For 20 crystals of three elements, I calculated the densities of states near the Fermi level with PBE, using FLEUR. The values are collected below. The geometries used here come from an earlier relaxation with r2SCAN. Unlike the other columns, the mean atomic mass is taken from the formula rather than from any calculation.

| crystal | mean atomic mass (u) | DOS within 0.2 eV of the Fermi level (states/eV per atom) |
|---|---|---|
| Pt2WMo5 (P-4m2) | 131.72 | 0.93 |
| In2TeS2 (I4/mmm) | 84.27 | 0.80 |
| AlMoN2 (P3m1) | 37.74 | 0.75 |
| VPbS3 (cubic perovskite) | 70.86 | 0.68 |
| HfTaSi (P3_212) | 129.17 | 0.67 |
| SnTeS (R3m) | 92.79 | 0.66 |
| HgRhPb4 (I422) | 188.72 | 0.58 |
| TaVC2 (P-6m2) | 63.98 | 0.58 |
| ZrNbSi2 (Pmmm) | 60.08 | 0.58 |
| AuHg2Bi (F-43m) | 201.78 | 0.53 |
| ZrTi4N5 (I4/m) | 35.27 | 0.43 |
| ZrTiN2 (C2/m) | 41.78 | 0.41 |
| Cd3SiS (P3m1) | 79.47 | 0.40 |
| AlCu2Ag (P-6m2) | 65.49 | 0.36 |
| TiNbC2 (R-3m) | 41.20 | 0.32 |
| Ag2AuSn (P3m1) | 132.85 | 0.29 |
| AgAu2Sn (Amm2) | 155.13 | 0.29 |
| ZnPbSe2 (P4mm) | 107.63 | 0.24 |
| ZrWC2 (P-6m2) | 74.77 | 0.17 |
| Si5GeSn2 (P3m1) | 56.31 | 0.06 |

The density of states near the Fermi level and the mean atomic mass vary largely independently of each other in these data. For the 3 crystals that contain silver, the density of states near the Fermi level averages 0.31 states/eV per atom. The remaining crystals average 0.52 states/eV per atom.